Volume per atom, formation energy, minimum optical phonon frequency and maximum zone-centre phonon frequency without LO shift of crystals that contain sodium

Below are the volume per atom, formation energy, minimum optical phonon frequency and maximum zone-centre phonon frequency without LO shift of 18 crystals that contain sodium. Each value comes from a PBEsol calculation carried out in the unnamed plane-wave code.

| crystal | structure | volume per atom (Å³) | formation energy (eV/atom) | min. optical phonon at Γ (cm⁻¹) | max. phonon at Γ, no LO shift (cm⁻¹) |
|---|---|---|---|---|---|
| Na3Bi | Fm-3m | 27.46 | −0.376 | 77.4 | 155.9 |
| NaIn | Fd-3m | 24.43 | −0.155 | 98.6 | 173.7 |
| Ba2Na4SrCaBi4 | C2/m | 32.94 | −0.715 | 17.1 | 213.9 |
| NaCd4P3 | R-3m | 22.10 | −0.150 | 40.8 | 266.3 |
| NaZn2AlTe4 | I-42m | 30.68 | −0.462 | 35.0 | 311.1 |
| NaScZn4P4 | P2/m | 17.32 | −0.535 | 81.9 | 337.4 |
| NaMgP | P6_3mc | 24.54 | −0.443 | 60.9 | 364.2 |
| NaInO | P-42m | 21.47 | −0.720 | −138.6 | 436.7 |
| Na2AlGaS4 | I-4 | 22.36 | −1.098 | 90.7 | 447.3 |
| NaNbS3 | R3c | 21.00 | −0.929 | 14.5 | 459.3 |
| NaMoSO | R3m | 13.37 | −1.177 | 154.8 | 510.5 |
| Na2PbO2 | P2_12_12_1 | 16.68 | −1.270 | 38.1 | 528.6 |
| Na2GaCoO4 | C2/m | 9.78 | −1.614 | 179.4 | 566.1 |
| Na2AlNiF7 | Imma | 11.77 | −2.777 | 19.9 | 610.9 |
| NaAlO2 | R-3m | 9.47 | −2.592 | 197.7 | 665.0 |
| BaNaNb2O6 | P4/mmm | 12.93 | −2.776 | 56.0 | 744.3 |
| Na2MoO4 | spinel | 13.40 | −2.084 | 113.2 | 895.6 |
| NaNbO3 | R3c | 11.93 | −2.560 | 84.6 | 903.6 |

On the whole, the maximum zone-centre phonon frequency without LO shift is lower where the formation energy is higher, although the rule is not strict. Not every pair fits, however. Compared with Ba2Na4SrCaBi4, NaMgP has the higher formation energy, −0.443 eV/atom against −0.715 eV/atom, and still its maximum zone-centre phonon frequency without LO shift of 364.2 cm⁻¹ is higher than the 213.9 cm⁻¹ of Ba2Na4SrCaBi4. A mean formation energy of −1.849 eV/atom belongs to the 8 crystals that contain oxygen, and one of −0.764 eV/atom to all the others. Among these crystals, Na2AlNiF7 has the lowest formation energy, −2.777 eV/atom, and NaCd4P3 the highest, −0.150 eV/atom.

When reading the phonon frequencies below, treat each negative number as an imaginary frequency. Its presence means that the structure is not stable in this form.